# Computed band gap and electron affinity of films that contain arsenic

The table below contains 7 films that contain arsenic. For each of them it gives the band gap and electron affinity, which were calculated with PBE+D3 using VASP 6.6.1. The calculations use structures that had first been relaxed with r2SCAN.

```
crystal          crystal structure    film  band gap (eV)  electron affinity (eV)
Al2GaSbAs2(100)              I-4m2   8.4 Å           0.82                   4.045
KAg2AsO4(100)                I-42m  14.7 Å           0.52                   4.723
In2AsP(001)                  P2_13  11.1 Å           0.55                   4.358
KHgAs(11-20)              P6_3/mmc   9.0 Å           0.76                   3.052
GaB2As3(100)                  Imm2   7.2 Å           0.45                   4.567
AlGa2As3(010)                 Imm2  18.1 Å           0.90                   4.155
AlIn2SbAs2(100)               Imm2   8.7 Å           0.95                   3.885
```

The electron affinity ranges from 3.052 eV for KHgAs(11-20) to 4.723 eV for KAg2AsO4(100). Crystals with a larger electron affinity mostly have a smaller band gap, though not in every case. AlGa2As3(010) and KHgAs(11-20) go against this tendency. The electron affinity of AlGa2As3(010) (4.155 eV) is larger than that of KHgAs(11-20) (3.052 eV), yet its band gap (0.90 eV) is larger than the band gap of KHgAs(11-20) (0.76 eV).